What follows are the calculated bulk modulus and volume per atom of 14 crystals of three elements. The method was PBEsol, and the program was VASP.

```
crystal            bulk modulus (GPa)  volume per atom (Å³)
VMnO4 (Cmmm)                      220                 9.352
TiGa3N4 (Pm-3m)                   226                 9.618
Li2SiO3 (Cmc2_1)                   79                 9.827
CoIrSi2 (P2_1)                    260                11.996
Al3CuRu (I4mm)                    154                13.512
Al3AsN2 (P3m1)                    124                13.525
Li2AuGe (F-43m)                    72                14.503
MnRu2Sn (Heusler)                 223                14.545
CuPtSb2 (P-3m1)                   109                19.845
MgZnS2 (P-4m2)                     68                20.840
Al6AsP5 (P3m1)                     84                20.858
LaSnPb2 (P4/mmm)                   58                28.250
K8Se3S (Pm-3m)                     18                35.861
Cs3RbBr4 (Pm-3m)                   13                45.262
```

Look down the table, and a pattern appears. A larger volume per atom generally goes with a lower bulk modulus. The tendency does not hold for MnRu2Sn and Li2SiO3. Of the two, MnRu2Sn has the larger volume per atom, at 14.545 Å³ compared with 9.827 Å³. But its bulk modulus of 223 GPa is higher than the 79 GPa of Li2SiO3. CoIrSi2 and VMnO4 likewise do not fit. The volume per atom of CoIrSi2 (11.996 Å³) is larger than that of VMnO4 (9.352 Å³). The bulk modulus of CoIrSi2 (260 GPa) is nevertheless higher than that of VMnO4 (220 GPa). At the top of the volume per atom scale sits Cs3RbBr4, with 45.262 Å³. At the bottom sits VMnO4, with 9.352 Å³.